**Crystals that contain rubidium: calculated volume per atom and formation energy**

The table below lists the volume per atom and formation energy of 9 crystals that contain rubidium, calculated with PET-MAD-S 1.6 in UPET 0.3.1.

<table>
<tr><th>crystal</th><th>structure</th><th>volume per atom (Å³)</th><th>formation energy (eV/atom)</th></tr>
<tr><td>RbScF4</td><td>P4/mbm</td><td>16.9</td><td>-3.9033</td></tr>
<tr><td>RbCdF3</td><td>cubic perovskite</td><td>17.1</td><td>-2.7379</td></tr>
<tr><td>Rb2ZrF6</td><td>P-3m1</td><td>17.2</td><td>-3.7086</td></tr>
<tr><td>RbClF2</td><td>R-3m</td><td>19.0</td><td>-1.8202</td></tr>
<tr><td>Rb2TlWF6</td><td>Fm-3m</td><td>20.0</td><td>-2.3317</td></tr>
<tr><td>Rb4AuIrC4</td><td>P-3m1</td><td>26.2</td><td>0.0338</td></tr>
<tr><td>RbK2Au3Sb2</td><td>R3m</td><td>31.7</td><td>-0.5345</td></tr>
<tr><td>RbK3Bi8</td><td>P-4m2</td><td>36.3</td><td>-0.3628</td></tr>
<tr><td>RbI3</td><td>I4/mmm</td><td>43.3</td><td>-0.8801</td></tr>
</table>

The formation energy ranges from -3.9033 eV/atom for RbScF4 to 0.0338 eV/atom for Rb4AuIrC4. In general, a larger volume per atom is accompanied by a higher formation energy. An exception is RbI3: its volume per atom (43.3 Å³) is larger than that of Rb4AuIrC4 (26.2 Å³), yet its formation energy (-0.8801 eV/atom) is lower than that of Rb4AuIrC4 (0.0338 eV/atom). The 5 crystals that contain fluorine have a mean formation energy of -2.9003 eV/atom, compared with -0.4359 eV/atom for the remainder.